For 14 crystals that contain aluminium, the following table gives the formation energy and density of states near the Fermi level as calculated with PBE in Quantum ESPRESSO. We did not calculate the mean atomic mass. It is simply worked out from the chemical formula.

| crystal | formation energy (eV/atom) | DOS within 0.2 eV of the Fermi level (states/eV per atom) | mean atomic mass (u) |
|---|---|---|---|
| AlInB2As4 (R3m) | 0.12 | 0.071 | 58 |
| Al3NiPt (P3m1) | −0.78 | 0.214 | 67 |
| Al3NiRu2 (P-3m1) | −0.69 | 0.239 | 57 |
| AlCu2IN2 (I-4m2) | 0.06 | 0.255 | 51 |
| Al2CuPt (P2/m) | −0.48 | 0.325 | 78 |
| Al3Cu (P-3m1) | −0.04 | 0.335 | 36 |
| AlCd (R-3m) | 0.12 | 0.341 | 70 |
| Al5Co2Rh3 (C2/m) | −0.86 | 0.366 | 56 |
| ScAlIn2O6 (P4/mmm) | −1.74 | 0.372 | 40 |
| Al5In2 (R-3m) | 0.14 | 0.438 | 52 |
| LaAlInAu3 (P2/m) | −0.58 | 0.458 | 145 |
| AlW (Cmmm) | 0.02 | 0.484 | 105 |
| AlMo (Cmmm) | −0.12 | 0.586 | 61 |
| AlCo3 (P-6m2) | −0.08 | 0.782 | 51 |

The formation energy ranges from −1.74 eV/atom for ScAlIn2O6 up to 0.14 eV/atom for Al5In2. In this table, the mean atomic mass and the formation energy show no clear relation to each other. AlInB2As4 and Al3NiRu2 have nearly the same mean atomic mass (58 u and 57 u), but their formation energy differs clearly (0.12 eV/atom against −0.69 eV/atom).